**Crystals of space group Pmm2 that contain phosphorus: maximum zone-centre phonon frequency without LO shift and mean nearest-neighbour distance**

Below you'll find maximum zone-centre phonon frequency without LO shift and mean nearest-neighbour distance of 12 crystals of space group Pmm2 that contain phosphorus, as calculated with MACE-MPA-0 in MACE 0.3.16. Unlike the other columns, the mean atomic mass follows from the formula alone.

| crystal | max. phonon at Γ, no LO shift (cm⁻¹) | mean nearest-neighbour distance (Å) | mean atomic mass (u) |
|---|---|---|---|
| GaIn3Sb3P | 278.23 | 2.71 | 101.3 |
| GaTlAsP | 283.95 | 2.49 | 95.0 |
| In4As3P | 299.27 | 2.63 | 89.4 |
| TaNb3AsP3 | 300.67 | 2.53 | 78.4 |
| GaIn3As3P | 306.47 | 2.59 | 83.7 |
| GaInAsP | 309.24 | 2.51 | 72.6 |
| MgNiPI | 310.46 | 2.38 | 60.2 |
| Ga4As3P | 332.88 | 2.43 | 66.8 |
| CdHgPCl | 364.83 | 2.53 | 94.9 |
| Al4As3P | 390.37 | 2.43 | 45.5 |
| Al8AsP7 | 460.04 | 2.38 | 31.7 |
| B4SbAsP2 | 552.66 | 2.04 | 37.7 |

By and large, the mean atomic mass is lower for crystals whose maximum zone-centre phonon frequency without LO shift is higher. CdHgPCl goes against this: its maximum zone-centre phonon frequency without LO shift is higher than that of TaNb3AsP3 (364.83 cm⁻¹ against 300.67 cm⁻¹), yet its mean atomic mass is higher, 94.9 u against 78.4 u.

These results say nothing about whether all the crystals can be made, and some of them exist only on paper.